**Formation energy and lattice parameter a of selected crystals of space group P4/mmm that contain oxygen**

The formation energy and lattice parameter a of 14 crystals of space group P4/mmm that contain oxygen were determined by optB88-vdW calculations in SIESTA and are presented below.

| crystal | formation energy (eV/atom) | a (Å) |
|---|---|---|
| BaSrHf2O6 | −3.797 | 5.89 |
| Sr2TiTaO6 | −3.513 | 5.65 |
| K2TaNbO6 | −3.061 | 4.01 |
| Rb2Zr2O5 | −3.054 | 4.10 |
| Rb2TaNbO6 | −2.987 | 4.06 |
| Na2TaNbO6 | −2.960 | 3.97 |
| KZr2BiO6 | −2.957 | 4.15 |
| Ba2TaIrO6 | −2.755 | 4.13 |
| BaCa2Sn3O9 | −2.416 | 4.12 |
| Mg2ZnCdO4 | −2.159 | 4.45 |
| SrCuO2 | −2.058 | 3.97 |
| TcWO6 | −1.990 | 5.38 |
| ReTcO6 | −1.784 | 5.34 |
| OsTcO6 | −1.444 | 5.33 |

Among the crystals considered, OsTcO6 has the highest formation energy (−1.444 eV/atom), while BaSrHf2O6 has the lowest (−3.797 eV/atom). The lattice parameter a and the formation energy do not appear to be correlated in any systematic way for these crystals. A similar lattice parameter a does not imply a similar formation energy, as the case of K2TaNbO6 (4.01 Å, −3.061 eV/atom) and SrCuO2 (3.97 Å, −2.058 eV/atom) shows.